# Density of states near the Fermi level and defect formation energy of hydrogen interstitials, calculated values

Calculations with r2SCAN in GPAW 26.7.0 supply the density of states near the Fermi level and defect formation energy of the 13 hydrogen interstitials shown below.

```
crystal    crystal structure                            defect  DOS within 0.4 eV of the Fermi level (states/eV per atom)  defect formation energy (eV)
YSe                rock salt  H interstitial, cell of 33 atoms                                                       0.48                         -0.11
LuAl2            cubic Laves  H interstitial, cell of 25 atoms                                                       0.41                          0.14
HfWCN                   P3m1  H interstitial, cell of 37 atoms                                                       0.32                         -0.42
LiHg               CsCl type  H interstitial, cell of 33 atoms                                                       0.29                          0.58
Cu                       fcc  H interstitial, cell of 28 atoms                                                       0.27                          0.53
Ga2Au           antifluorite  H interstitial, cell of 25 atoms                                                       0.26                          0.98
HfTaC2                  R-3m  H interstitial, cell of 29 atoms                                                       0.25                          1.75
Zr2TaC2N              I4/mmm  H interstitial, cell of 31 atoms                                                       0.25                          1.37
HfTaNbC3                P3m1  H interstitial, cell of 25 atoms                                                       0.25                          1.59
MgZn2            cubic Laves  H interstitial, cell of 25 atoms                                                       0.24                          0.81
Sr2TiTaO6             P4/mmm  H interstitial, cell of 31 atoms                                                       0.21                          2.83
Ge3Sn                    R3m  H interstitial, cell of 29 atoms                                                       0.13                          1.26
HfB2                  P6/mmm  H interstitial, cell of 25 atoms                                                       0.12                          1.89
```

A tendency is apparent: the defect formation energy is mostly lower in those crystals where the density of states near the Fermi level is higher. Compare the H interstitial in HfTaC2 and the H interstitial in Ge3Sn: the density of states near the Fermi level is higher for the H interstitial in HfTaC2 (0.25 states/eV per atom against 0.13 states/eV per atom), whereas the defect formation energy of the H interstitial in HfTaC2 is higher (1.75 eV against 1.26 eV). This does not follow the tendency. The H interstitial in Zr2TaC2N and the H interstitial in MgZn2 also run counter to the general trend: with 0.25 states/eV per atom against 0.24 states/eV per atom, the H interstitial in Zr2TaC2N has the higher density of states near the Fermi level, while its defect formation energy (1.37 eV) is higher than that of the H interstitial in MgZn2 (0.81 eV).

The defects are neutral, and their energies refer to atoms exchanged with the pure elements.